# Point defects in crystals that contain sulfur: density of states near the Fermi level and defect formation energy

We calculated the density of states near the Fermi level and defect formation energy of 10 point defects in crystals that contain sulfur with PBE+D3(BJ), using VASP. The results are listed below.

| crystal | crystal structure | defect | DOS within 0.4 eV of the Fermi level (states/eV per atom) | defect formation energy (eV) |
|---|---|---|---|---|
| VMoS4 | P-6m2 | V interstitial, cell of 25 atoms | 0.38 | −0.393 |
| PtTeS | P3m1 | Pt-on-S antisite, cell of 27 atoms | 0.27 | 0.456 |
| ZrSeS | P6_3mc | Se interstitial, cell of 25 atoms | 0.35 | 0.476 |
| PtSnSe3S | P3m1 | Sn-on-S antisite, cell of 24 atoms | 0.28 | 1.315 |
| Pt4Te2Se3S3 | Pm | Se vacancy (site 3 of 3), cell of 23 atoms | 0.28 | 1.641 |
| Pt2TeSe2S | Pm | Pt vacancy (next to 2 S, 3 Se and 1 Te), cell of 23 atoms | 0.35 | 1.879 |
| TiSeS | P3m1 | Se vacancy, cell of 26 atoms | 0.39 | 2.137 |
| TaPt3Se7S | P3m1 | Pt vacancy (site 3 of 3), cell of 35 atoms | 0.47 | 3.022 |
| TaWSe2S2 | P3m1 | Ta vacancy, cell of 23 atoms | 0.25 | 4.395 |
| NbMoS4 | P-3m1 | Nb vacancy, cell of 35 atoms | 0.34 | 6.049 |

The Pt vacancy in TaPt3Se7S has the highest density of states near the Fermi level in the table, 0.47 states/eV per atom, and the Ta vacancy in TaWSe2S2 has the lowest density of states near the Fermi level, 0.25 states/eV per atom. Sorting the rows by density of states near the Fermi level leaves the defect formation energy without any recognisable pattern. Only neutral defects are considered. Their energies assume that atoms are exchanged with the pure elements.